### Density of states near the Fermi level, net spin moment per atom and work function across films that contain nickel

For 7 films that contain nickel, we calculated the density of states near the Fermi level, net spin moment per atom and work function with LDA in SIESTA 5.4.2, and the results are gathered in the table below. The crystal structures were not relaxed with the same method. That step had already been done with PBE.

| crystal | crystal structure | film | DOS within 0.2 eV of the Fermi level (states/eV per atom) | net moment per atom (μB) | work function (eV) |
|---|---|---|---|---|---|
| Al2CoNi(110) | P4/mmm | 4.1 Å | 0.803 | 0.00 | 4.8 |
| Ni2AgAu(010) | C2/m | 8.3 Å | 1.295 | 0.23 | 4.7 |
| Ni2Au(100) | C2/m | 13.1 Å | 1.643 | 0.38 | 5.3 |
| FeNiPt2(110) | P4/mmm | 7.7 Å | 1.401 | 1.10 | 5.3 |
| MnNiAs(110) | half-Heusler | 8.0 Å | 0.430 | 1.32 | 4.4 |
| FeNi(10-10) | R-3m | 5.8 Å | 1.202 | 1.74 | 4.6 |
| Fe2CoNi(010) | Cm | 7.5 Å | 1.036 | 1.94 | 4.2 |

Crystals with a larger work function mostly have a smaller net spin moment per atom, although this is a tendency rather than a strict rule. Compare FeNiPt2(110) with Ni2AgAu(010). Although the work function of FeNiPt2(110) (5.3 eV) is larger than that of Ni2AgAu(010) (4.7 eV), the net spin moment per atom of FeNiPt2(110) (1.10 μB) is larger than that of Ni2AgAu(010) (0.23 μB). Among these crystals, Fe2CoNi(010) has the largest net spin moment per atom, at 1.94 μB, and Al2CoNi(110) the smallest net spin moment per atom, at 0.00 μB.